We consider 10 point defects in crystals that contain nitrogen. Their outward shift of the neighbours, defect formation energy and maximum shift of a host atom were computed in UPET at the PET-OMat-S level and are listed below.

```
crystal   crystal structure                                                                         defect  mean outward shift of neighbours (Å)  defect formation energy (eV)  max. shift of a host atom (Å)
Hf4Al2CN              P-3m1                                                    N vacancy, cell of 31 atoms                                 0.026                           4.2                          0.037
Al2GaN3                P3m1                                     Al vacancy (site 2 of 4), cell of 47 atoms                                 0.206                           8.6                          0.219
ZrHfCN                  R3m                                              C-on-N antisite, cell of 28 atoms                                -0.011                           1.7                          0.014
ZrHf3N4                Imm2                                            Hf-on-Zr antisite, cell of 40 atoms                                -0.023                           0.0                          0.024
Hf5GeN8                  Pm                                      N vacancy (site 4 of 8), cell of 27 atoms                                 0.052                           0.9                          0.176
Sc4InN5                R-3m                                      N vacancy (site 1 of 3), cell of 29 atoms                                 0.033                           2.0                          0.121
Y2Sc3N5                R-3m                                                    Y vacancy, cell of 29 atoms                                 0.173                           8.1                          0.175
TaNbN2                P-3m1                                                   Nb vacancy, cell of 31 atoms                                 0.043                           1.2                          0.068
TaNb2CN2              P-6m2  Nb-on-Ta antisite, +1.5% biaxial strain in the (0001) plane, cell of 24 atoms                                 0.021                           0.2                          0.021
GaIn2N3                P3m1                                     In vacancy (site 3 of 4), cell of 35 atoms                                 0.166                           5.9                          0.179
```

Of all entries, the Al vacancy in Al2GaN3 has the largest outward shift of the neighbours (0.206 Å). At the other end stands the Hf-on-Zr antisite in ZrHf3N4, with -0.023 Å. The maximum shift of a host atom and the outward shift of the neighbours tend to rise together. Where the maximum shift of a host atom is larger, the outward shift of the neighbours is mostly larger too. Compare the Hf-on-Zr antisite in ZrHf3N4 and the C-on-N antisite in ZrHfCN. The maximum shift of a host atom of the Hf-on-Zr antisite in ZrHf3N4 is larger, at 0.024 Å against 0.014 Å. Yet its outward shift of the neighbours is smaller: -0.023 Å against -0.011 Å. A similar maximum shift of a host atom does not imply a similar outward shift of the neighbours. For the N vacancy in Hf5GeN8 the values are 0.176 Å and 0.052 Å. For the In vacancy in GaIn2N3 they are 0.179 Å and 0.166 Å. The mean outward shift of the neighbours is 0.011 Å among the 4 crystals that contain hafnium. It is 0.107 Å among all other entries.